**Point defects in crystals that contain sulfur: calculated distance to the site's neighbours and change in volume per atom**

The distance to the site's neighbours and change in volume per atom of 8 point defects in crystals that contain sulfur were calculated with PET-OMat-S+D3(BJ), using UPET, and are collected in the table.

| crystal | crystal structure | defect | mean distance to neighbours (Å) | change in volume (%) |
|---|---|---|---|---|
| SrS3 | Aea2 | 25% Lu | 2.910 | -6.11 |
| In4Te2SeS | P3m1 | P-doped, −1% biaxial strain in the (0001) plane, cell of 32 atoms | 2.507 | -1.36 |
| Cu2ZnSnS4 | I-4 | Ti-doped, cell of 40 atoms | 2.297 | -1.10 |
| SnS2 | Fd-3m | Ir-doped, cell of 24 atoms | 2.381 | -0.92 |
| Mo2SeS3 | Pmn2_1 | 8.33% P | 2.442 | -0.75 |
| WSeS | P3m1 | Cl-doped, cell of 36 atoms | 2.498 | -0.33 |
| W3MoSe6S2 | P3m1 | Cl-doped, cell of 36 atoms | 2.505 | 0.40 |
| Sb2SeSI2 | P2_1/m | 25% Pb | 3.070 | 0.50 |

The distance to the site's neighbours ranges from 2.297 Å for Ti-doped Cu2ZnSnS4 to 3.070 Å for Sb2SeSI2 with 25% Pb. The distance to the site's neighbours shows no systematic dependence on the change in volume per atom among these crystals.